Point defects in crystals that contain aluminium: gap between filled and empty levels and defect formation energy

The table below lists the gap between filled and empty levels and defect formation energy of 11 point defects in crystals that contain aluminium, all calculated with PBE in GPAW 26.7.0.

| crystal | crystal structure | defect | gap between filled and empty levels (eV) | defect formation energy (eV) |
|---|---|---|---|---|
| YScAlN3 | P3m1 | N vacancy (next to 3 Sc and 3 Y), cell of 23 atoms | 0.000 | 3.820 |
| AlGa4InSb6 | P3m1 | Sb-on-Ga antisite (site 4 of 4), cell of 36 atoms | 0.000 | 1.485 |
| AlIn2As3 | I-4m2 | Al-on-In antisite, cell of 30 atoms | 0.179 | -0.426 |
| AlInO3 | R3c | Al-on-In antisite, cell of 40 atoms | 2.462 | -3.027 |
| Al2Ga3As5 | R3m | Ga vacancy (site 2 of 3), cell of 39 atoms | 0.000 | 3.218 |
| Al3Ga2Sb4As | R3m | Al interstitial, cell of 31 atoms | 0.000 | 1.522 |
| AlInSbAs | Pmm2 | In-on-Al antisite, cell of 32 atoms | 0.036 | 0.235 |
| Al2In3As3P2 | R3m | In-on-Al antisite (next to 3 As and 1 P), cell of 30 atoms | 0.278 | 0.492 |
| AlGaSbAs | R3m | Ga vacancy, cell of 27 atoms | 0.000 | 2.039 |
| AlGa2In2As5 | R3m | Al-on-In antisite (site 1 of 2), cell of 40 atoms | 0.000 | -0.578 |
| GaAlSb2 | R3m | Ga-on-Al antisite, cell of 28 atoms | 0.147 | 0.011 |

In this set, the N vacancy in YScAlN3 has the highest defect formation energy, 3.820 eV, and the Al-on-In antisite in AlInO3 the lowest, -3.027 eV. On the whole, gap between filled and empty levels and defect formation energy move in opposite directions here. Where the gap between filled and empty levels is larger, the defect formation energy is usually lower.

The In-on-Al antisite in Al2In3As3P2 and the Al-on-In antisite in AlGa2In2As5 go against the trend. The gap between filled and empty levels is larger for the In-on-Al antisite in Al2In3As3P2 (0.278 eV versus 0.000 eV), but the defect formation energy of the In-on-Al antisite in Al2In3As3P2 (0.492 eV) is higher than that of the Al-on-In antisite in AlGa2In2As5 (-0.578 eV). If you take the 6 entries that contain indium, their defect formation energy averages -0.303 eV. For the others the average is 2.122 eV. The defect energies are for neutral defects, with atoms taken from or given to the pure elements.